### Crystals of four elements: mean nearest-neighbour distance and effective hole mass

Below are 14 crystals of four elements. The mean nearest-neighbour distance and effective hole mass shown for them are LDA results from GPAW 26.7.0.

| crystal | mean nearest-neighbour distance (Å) | hole mass (mₑ) |
|---|---|---|
| SiGe2SnO8 (Cmm2) | 1.8405 | 1.312 |
| Zn2SiSnO6 (R3) | 1.8496 | 2.240 |
| Li2MoGeO6 (R-3) | 1.8936 | 1.914 |
| Ca2ZnWO6 (I4/m) | 2.0015 | 0.702 |
| Al2GaBAs4 (P-42m) | 2.2413 | 0.185 |
| Al2GaInP4 (P-42m) | 2.3781 | 0.275 |
| WMoTeS3 (P3m1) | 2.4371 | 0.876 |
| Mg8Te2Se3S3 (P3m1) | 2.5005 | 0.480 |
| BaCuTeF (P4/nmm) | 2.6082 | 0.451 |
| SrCaCd4P4 (C2/m) | 2.6496 | 0.163 |
| Na2MgZnAs2 (P-4m2) | 2.7091 | 0.162 |
| CsPbBr2F (P4/mmm) | 2.8536 | 0.153 |
| Cs2Pb2Br3Cl3 (Cm) | 2.9771 | 0.177 |
| RbPbI2Br (Pmmm) | 3.2038 | 0.337 |

In the table, RbPbI2Br has the largest mean nearest-neighbour distance. That value is 3.2038 Å. At the other end sits SiGe2SnO8, with 1.8405 Å. Put the mean nearest-neighbour distance next to the effective hole mass. Where the mean nearest-neighbour distance is larger, the effective hole mass is mostly smaller. Compare RbPbI2Br with SrCaCd4P4. The mean nearest-neighbour distance is 3.2038 Å for RbPbI2Br and 2.6496 Å for SrCaCd4P4. The effective hole mass is 0.337 mₑ for RbPbI2Br and 0.163 mₑ for SrCaCd4P4. So here the trend breaks, since the effective hole mass of RbPbI2Br is larger. The same thing happens with Mg8Te2Se3S3 and Al2GaBAs4. Mg8Te2Se3S3 has a mean nearest-neighbour distance of 2.5005 Å, and Al2GaBAs4 has 2.2413 Å. That gives Mg8Te2Se3S3 the larger mean nearest-neighbour distance. But in effective hole mass it is 0.480 mₑ against 0.185 mₑ, so Mg8Te2Se3S3's effective hole mass is larger. SiGe2SnO8 and Zn2SiSnO6 almost match in mean nearest-neighbour distance: 1.8405 Å against 1.8496 Å. In effective hole mass they differ clearly: 1.312 mₑ against 2.240 mₑ.